## Worked example with films with (001) faces and their minimum direct gap and ionisation energy

In this example we computed the minimum direct gap and ionisation energy of 8 films with (001) faces. Every calculation used PW91 and was run in VASP. As a first step, done beforehand, the crystal structures had been relaxed with PBEsol.

| crystal | crystal structure | film | minimum direct gap (eV) | ionisation energy (eV) |
|---|---|---|---|---|
| ZrHfO4(001) | P2_1 | 10.5 Å | 2.227 | 3.831 |
| MgZr2O5(001) | Cmcm | 5.2 Å | 3.772 | 5.490 |
| LiAlO2(001) | P4_12_12 | 4.7 Å | 3.512 | 6.132 |
| TiO2(001) | I4_1/amd | 7.2 Å | 1.905 | 6.273 |
| SiGeN2O(001) | P2_1 | 9.6 Å | 2.927 | 6.528 |
| YNbO4(001) | P2/c | 13.1 Å | 3.490 | 7.241 |
| SiO2(001) | P4_12_12 | 7.0 Å | 3.640 | 8.132 |
| AlNO4(001) | P2_1 | 7.9 Å | 1.764 | 8.270 |

We also compared the minimum direct gap with the ionisation energy, but in this table the two showed no clear relation.